# Effective hole mass and volume per atom of crystals of space group Pmm2

This table covers 16 crystals of space group Pmm2. It shows effective hole mass and volume per atom. Each value is a PBE result from VASP 6.6.1.

| crystal | hole mass (mₑ) | volume per atom (Å³) |
|---|---|---|
| ZnCdTe2 | 0.2 | 32.8 |
| MgZn3Te4 | 0.2 | 30.8 |
| Al5GaSb5As | 0.3 | 29.0 |
| ZnCd2TeSeS | 0.2 | 28.4 |
| BeCdTeSe | 0.2 | 25.9 |
| MgZn2CdTeS3 | 0.5 | 24.5 |
| Al3Ga3P5N | 0.3 | 19.1 |
| Ba2Ti2SO5 | 1.0 | 15.7 |
| NbFePb2O6 | 3.2 | 14.7 |
| HfSnPb2O6 | 0.7 | 14.4 |
| LiAgGeO3 | 1.1 | 14.0 |
| Ta3NbO10 | 1.9 | 12.7 |
| Y2Sc3Al3N8 | 0.4 | 11.4 |
| Zr2HfGeO8 | 1.4 | 11.3 |
| GaAlN2 | 0.8 | 11.2 |
| Zr2HfMoO8 | 2.0 | 11.0 |

Crystals with a larger effective hole mass mostly have a smaller volume per atom. The trend is not strict. One exception is NbFePb2O6 compared with GaAlN2. The effective hole mass of NbFePb2O6 is larger (3.2 mₑ against 0.8 mₑ). Its volume per atom, 14.7 Å³, is still larger than the 11.2 Å³ of GaAlN2. Of the crystals listed, 7 contain oxygen. On average their effective hole mass is 1.6 mₑ, against 0.3 mₑ for the rest. PBE usually gives volumes slightly larger than measured. Densities are therefore slightly too low.